The following 7 crystals that contain sulfur were calculated with PBEsol. The program was VASP. The table shows their transverse speed of sound and density.

\begin{tabular}{lrr}
\hline
crystal & transverse speed of sound (km/s) & density (g/cm³) \\
\hline
ZnBeS2 (Pmc2\_1) & 3.6 & 3.469 \\
Be2InCuS4 (I-42m) & 3.2 & 3.903 \\
GaInCu2S4 (I-42m) & 2.6 & 4.690 \\
Mg3HgSe2S2 (P3m1) & 2.0 & 4.110 \\
PdPtSe2S2 (P2\_1/c) & 1.7 & 6.930 \\
Cd4TeSeS2 (I-4) & 1.7 & 5.383 \\
GaAgHg2Se2S2 (Fmm2) & 1.6 & 6.698 \\
\hline
\end{tabular}

On the whole, the density is lower where the transverse speed of sound is higher. This is a tendency, not a law. GaInCu2S4 is an exception. Its transverse speed of sound is higher than that of Mg3HgSe2S2 (2.6 km/s against 2.0 km/s). Yet its density, 4.690 g/cm³, is higher than that of Mg3HgSe2S2, 4.110 g/cm³. On average, the transverse speed of sound is 1.8 km/s for the 4 crystals that contain selenium, and 3.1 km/s for the rest. The transverse speed of sound reaches its maximum for ZnBeS2 and its minimum for GaAgHg2Se2S2. The two values are 3.6 km/s and 1.6 km/s.